The table covers 13 crystals that contain rubidium. Their maximum atomic spin moments were not measured but calculated, using r2SCAN as implemented in VASP. All crystal structures came from an earlier relaxation with PBE+U. Mean atomic masses were taken from the formulas, not from the calculations. Whether every crystal in this data set can be made was not shown by these calculations. Some are known only on paper.

```
crystal                max. spin moment of an atom (μB)  mean atomic mass (u)
RbFePbF5 (Imma)                                     4.1                  55.4
Rb2CrW5O18 (Cmmm)                                   2.0                  55.0
Cs2RbNi2F7 (I4/mmm)                                 1.7                  50.1
RbNiSn3O8 (Cm)                                      1.1                  48.3
Rb4NiCuF8 (I4/mcm)                                  1.8                  44.0
Rb2Nb4V2O13 (C2/m)                                  2.4                  40.6
Rb4MnFe3F12 (Cmmm)                                  4.6                  39.6
RbKCrO3 (Cmce)                                      1.8                  37.4
Rb3VSi2O7 (Cmcm)                                    1.9                  36.6
RbNiSiO4 (Pna2_1)                                   2.0                  33.7
RbMnBO3 (P2_13)                                     4.5                  33.2
RbNa2Ni3F9 (P6_3/mmc)                               1.7                  31.9
RbMgFeF6 (Imma)                                     4.3                  31.1
```

Across these crystals, the mean atomic mass and the maximum atomic spin moment varied without any clear relation to each other. Of all entries, Rb4MnFe3F12 had the largest maximum atomic spin moment, at 4.6 μB, and RbNiSn3O8 the smallest, at 1.1 μB.

Averaged over the 3 crystals that contain iron, the maximum atomic spin moment was 4.3 μB. For the remaining crystals the mean was 2.1 μB. RbNiSiO4 and RbMnBO3 had nearly the same mean atomic mass (33.7 u and 33.2 u) but clearly different maximum atomic spin moments (2.0 μB and 4.5 μB).